## Computed maximum gap near the Fermi level, distance to the site's neighbours and change in volume per atom for chlorine-doped crystals

Each of the 14 chlorine-doped crystals below appears with its maximum gap near the Fermi level, distance to the site's neighbours and change in volume per atom. The values come from calculations with rev-vdW-DF2 in VASP 6.6.1.

| crystal | crystal structure | defect | max. gap near the Fermi level (eV) | mean distance to neighbours (Å) | change in volume (%) |
|---|---|---|---|---|---|
| Sb2S3 | R-3m | Cl-doped, cell of 35 atoms | 0.369 | 2.9278 | 1.743 |
| BiSbTeSe2 | Cm | Cl-doped, cell of 30 atoms | 0.348 | 2.9602 | 1.069 |
| Sb2Se3 | Pnma | Cl-doped, cell of 40 atoms | 0.681 | 2.9238 | 0.534 |
| PtSn2S6 | C2/m | Cl-doped, cell of 27 atoms | 0.836 | 2.7029 | 0.428 |
| Sn2SeS3 | P3m1 | Cl-doped, cell of 36 atoms | 0.273 | 2.7919 | 0.309 |
| WMoS4 | P-6m2 | Cl-doped, −1% biaxial strain in the (0001) plane, cell of 24 atoms | 0.635 | 2.5145 | 0.183 |
| WMo3Se3S5 | Pm | Cl-doped, cell of 24 atoms | 0.545 | 2.5309 | -0.029 |
| PbS | P6_3mc | Cl-doped, cell of 36 atoms | 0.273 | 3.1475 | -0.051 |
| ZrHfS4 | P-3m1 | Cl-doped, cell of 24 atoms | 0.774 | 2.6714 | -0.200 |
| HfS2 | CdI2 type | Cl-doped, cell of 27 atoms | 1.031 | 2.6731 | -0.218 |
| WMoTe4 | P-3m1 | Cl-doped, cell of 36 atoms | 0.542 | 2.4954 | -0.929 |
| WMoSe4 | Pmma | Cl-doped, cell of 24 atoms | 0.662 | 2.5216 | -0.968 |
| WMoTe2SeS | P3m1 | Cl-doped, cell of 24 atoms | 0.368 | 2.5080 | -1.251 |
| W2Mo2Te5Se3 | P3m1 | Cl-doped, cell of 36 atoms | 0.444 | 2.4878 | -1.358 |

A larger distance to the site's neighbours usually goes with a larger change in volume per atom, although the trend is not strict. One exception involves Cl-doped PbS and Cl-doped PtSn2S6. Although Cl-doped PbS has the larger distance to the site's neighbours, with 3.1475 Å against 2.7029 Å, its change in volume per atom of -0.051 % is smaller than that of Cl-doped PtSn2S6, 0.428 %. Cl-doped W2Mo2Te5Se3 has the smallest change in volume per atom of the set and Cl-doped Sb2S3 the largest, with -1.358 % and 1.743 %.